Density and mean nearest-neighbour distance of crystals that contain tantalum

We calculated the density and mean nearest-neighbour distance of 16 crystals that contain tantalum. The method was LDA, and the program was VASP 6.6.1.

```
crystal      structure  density (g/cm³)  mean nearest-neighbour distance (Å)
TaNbP2O8         I-4m2             6.17                               1.6487
Ta2Nb3VN6           P3            10.01                               2.0503
TaPb2BiO6          R-3            10.31                               2.1256
HfTaVN3           P3m1            12.60                               2.1313
TaMoN2           P-6m2            12.61                               2.1618
TaWC2             R-3m            15.41                               2.1824
TaMoC2          P4/mmm            11.96                               2.1850
Ba2HfTaO6        Fm-3m             8.93                               2.1918
Ta3MoC4           Pmmm            13.39                               2.1919
TaNb2C3           Immm            10.27                               2.2077
TaCu2           P6/mmm            13.11                               2.4682
Ta4Se7O           P3m1             9.19                               2.4926
TaP            WC type            11.50                               2.5091
Zr3TaSi4            Pm             7.17                               2.5445
HfTa2NbSi4        Pmm2             9.82                               2.6356
TaNb3Bi2As2       Pmm2            10.87                               2.6815
```

No clear pattern connects the mean nearest-neighbour distance with the density in this table. Ba2HfTaO6 and Ta3MoC4 have nearly the same mean nearest-neighbour distance: 2.1918 Å and 2.1919 Å. Their density differs clearly, 8.93 g/cm³ against 13.39 g/cm³.

Some of these crystals exist only on paper. Calculations like these do not show which ones can be made.